# Formation energy, effective hole mass and mean nearest-neighbour distance of crystals of space group P3m1

For 6 crystals of space group P3m1 I calculated the formation energy, effective hole mass and mean nearest-neighbour distance with LDA, using GPAW, and collected the results below. Whether all of these crystals can be made is not something these calculations show. A few exist only on paper.

```
crystal    formation energy (eV/atom)  hole mass (mₑ)  mean nearest-neighbour distance (Å)
In4SeS3                       -0.5738             0.2                                 2.52
Cd8SeS7                       -0.6682             0.3                                 2.49
Zn3CdSeS3                     -0.7625             0.4                                 2.34
Zn3BeS4                       -0.9496             0.5                                 2.21
Al3InB2N6                     -0.9651             0.8                                 1.73
Mg2HgSeS2                     -1.0415             0.2                                 2.47
```

Formation energy and mean nearest-neighbour distance tend to move together here. The crystals with a higher formation energy mostly show a larger mean nearest-neighbour distance. This does not hold for Zn3BeS4 and Mg2HgSeS2, though: the formation energy of Zn3BeS4 is higher (-0.9496 eV/atom compared with -1.0415 eV/atom), yet its mean nearest-neighbour distance is smaller than that of Mg2HgSeS2 (2.21 Å compared with 2.47 Å).